Listed below are 10 crystals that contain nickel together with their maximum atomic spin moments. These values were obtained from calculations with PBE performed in Quantum ESPRESSO 7.5. The atomic positions and cell shapes were taken from an earlier relaxation with PBEsol. The column for the mean atomic mass was determined by the formula of each compound, not by the calculations.

```
crystal	structure	max. spin moment of an atom (μB)	mean atomic mass (u)
Li2TiNiS4	P2/m	0.36	31
NiO	R-3m	1.31	37
FeCoNi	I4mm	2.59	58
Fe2Co3Ni3	P4mm	2.73	58
CoNiCu	C2	1.73	60
CoNi2Pd2	R3m	1.92	78
FeNi4Pt	P3m1	2.58	81
MnCoNiPt	Imma	2.98	92
MnNiAuGe	F-43m	3.69	96
FeNiPt2	Cmmm	3.03	126
```

Among these crystals, Li2TiNiS4 had the smallest maximum atomic spin moment (0.36 μB) and MnNiAuGe the largest (3.69 μB). In most cases, a higher mean atomic mass was accompanied by a larger maximum atomic spin moment. A comparison of CoNi2Pd2 and Fe2Co3Ni3 gave a contrary result: CoNi2Pd2 had a higher mean atomic mass (78 u, against 58 u for Fe2Co3Ni3), but its maximum atomic spin moment was smaller (1.92 μB, against 2.73 μB). The calculations themselves did not show that all the crystals were attainable, and some were known only as theoretical structures.